The table below lists the formation energy and volume per atom of 8 crystals that contain sulfur, as calculated with PBE+D3 in CP2K. The mean atomic mass is not a calculated result. It follows directly from the chemical formula.

| crystal | structure | mean atomic mass (u) | formation energy (eV/atom) | volume per atom (Å³) |
|---|---|---|---|---|
| Bi6Te4Se3S2 | Cm | 137.7 | -0.2983 | 31.1 |
| Sb2S3 | Pnma | 67.9 | -0.3136 | 24.8 |
| GeS2 | P4_2/nmc | 45.6 | -0.3789 | 22.6 |
| Cd2Hg2SeS3 | P3m1 | 100.1 | -0.4329 | 26.6 |
| In4Te2SeS | P3m1 | 103.2 | -0.4975 | 32.6 |
| In4Te3S3 | Cm | 93.8 | -0.5112 | 28.2 |
| GaS | P-6m2 | 50.9 | -0.7857 | 21.6 |
| BaCd2S3 | Cmmm | 76.4 | -0.9996 | 28.1 |

For most pairs of crystals in the table, the one whose mean atomic mass is higher also has the larger volume per atom. A counterexample appears with Bi6Te4Se3S2 and In4Te2SeS: with 137.7 u against 103.2 u, Bi6Te4Se3S2 has the higher mean atomic mass, and still its volume per atom is smaller, at 31.1 Å³ compared with 32.6 Å³.